For 7 crystals of two elements, the Young's modulus, Fermi velocity, Debye temperature and formation energy were calculated with PBE, using the unnamed code. The results are given in the table below.

```
crystal             Young's modulus (GPa)  mean Fermi velocity (×10⁵ m/s)  elastic Debye temperature (K)  formation energy (eV/atom)
Ru2W (P-3m1)                       224.31                            3.67                            326                      0.2058
LaY (P3m1)                          50.16                            2.22                            195                      0.0093
WN (wurtzite)                      198.43                            3.87                            335                     −0.0678
LaMg (CsCl type)                    52.44                            3.42                            231                     −0.1197
NbZn3 (Cu3Au type)                 182.35                            5.33                            406                     −0.1582
AlRu (CsCl type)                   271.43                            5.48                            512                     −0.6456
AlRh (R-3m)                        177.48                            5.03                            409                     −0.7091
```

In most cases, a higher Debye temperature goes together with a higher Fermi velocity. Compare AlRh and NbZn3: the Debye temperature is higher for AlRh (409 K as opposed to 406 K), yet the Fermi velocity of AlRh is lower, at 5.03 ×10⁵ m/s against 5.33 ×10⁵ m/s.